## Table of ionisation energy and band gap for films that contain nitrogen

Here are ionisation energy and band gap for 6 films that contain nitrogen. The calculations used SCAN+rVV10 and were carried out in VASP. The crystal structures were relaxed with HSE06 before these calculations.

```
crystal        crystal structure    film  ionisation energy (eV)  band gap (eV)
Mg3BN3(110)               P4/mmm  10.9 Å                     3.9          0.823
TaZn2N3(100)              Cmc2_1   4.9 Å                     5.6          2.317
CdSiN2(010)               Pna2_1  10.0 Å                     5.8          1.747
AlBN2(11-20)                 R3m   7.1 Å                     5.0          2.513
ZrZnN2(11-20)               P3m1   9.8 Å                     4.6          2.543
MgCN2(11-20)            P6_3/mmc   6.5 Å                     5.7          3.863
```

No clear trend links ionisation energy and band gap in these data. The band gap ranges from 0.823 eV for Mg3BN3(110) to 3.863 eV for MgCN2(11-20).